# A comparison of formation energy and minimum direct gap among crystals that contain sulfur

The table below lists the formation energy and minimum direct gap of 13 crystals that contain sulfur, calculated with PBEsol in the unnamed plane-wave code.

```json
[
  {"crystal": "BaSnS3", "structure": "P6_3/mmc", "formation energy (eV/atom)": -1.0969, "minimum direct gap (eV)": 0.42},
  {"crystal": "Sc2SeS2", "structure": "I-4m2", "formation energy (eV/atom)": -1.6448, "minimum direct gap (eV)": 0.51},
  {"crystal": "MgCd5Se3S3", "structure": "P3m1", "formation energy (eV/atom)": -0.7130, "minimum direct gap (eV)": 0.68},
  {"crystal": "Cd6SeS5", "structure": "P-4m2", "formation energy (eV/atom)": -0.6285, "minimum direct gap (eV)": 0.86},
  {"crystal": "Be4SnSe4S", "structure": "Imm2", "formation energy (eV/atom)": -0.6266, "minimum direct gap (eV)": 0.92},
  {"crystal": "CdS", "structure": "P3_121", "formation energy (eV/atom)": -0.5563, "minimum direct gap (eV)": 0.97},
  {"crystal": "ZnCd3S4", "structure": "P3m1", "formation energy (eV/atom)": -0.6674, "minimum direct gap (eV)": 1.17},
  {"crystal": "LaNbS4", "structure": "I4_1/a", "formation energy (eV/atom)": -1.3442, "minimum direct gap (eV)": 1.23},
  {"crystal": "Ca3Zn2CdSe3S3", "structure": "P31m", "formation energy (eV/atom)": -1.2318, "minimum direct gap (eV)": 1.53},
  {"crystal": "Zn3CdS4", "structure": "P-4m2", "formation energy (eV/atom)": -0.7721, "minimum direct gap (eV)": 1.67},
  {"crystal": "Mg4TeSe2S", "structure": "Pm", "formation energy (eV/atom)": -1.1555, "minimum direct gap (eV)": 1.93},
  {"crystal": "Cs4P2S5", "structure": "Cm", "formation energy (eV/atom)": -0.9135, "minimum direct gap (eV)": 2.18},
  {"crystal": "CuAg2C3S3N3", "structure": "Cm", "formation energy (eV/atom)": 0.2413, "minimum direct gap (eV)": 2.33}
]
```

The minimum direct gap ranges from 0.42 eV for BaSnS3 to 2.33 eV for CuAg2C3S3N3. Set against the minimum direct gap, the formation energy of these crystals shows no evident trend.

Whether all of these crystals can be made is not something calculations of this kind can answer. Some of them exist only on paper.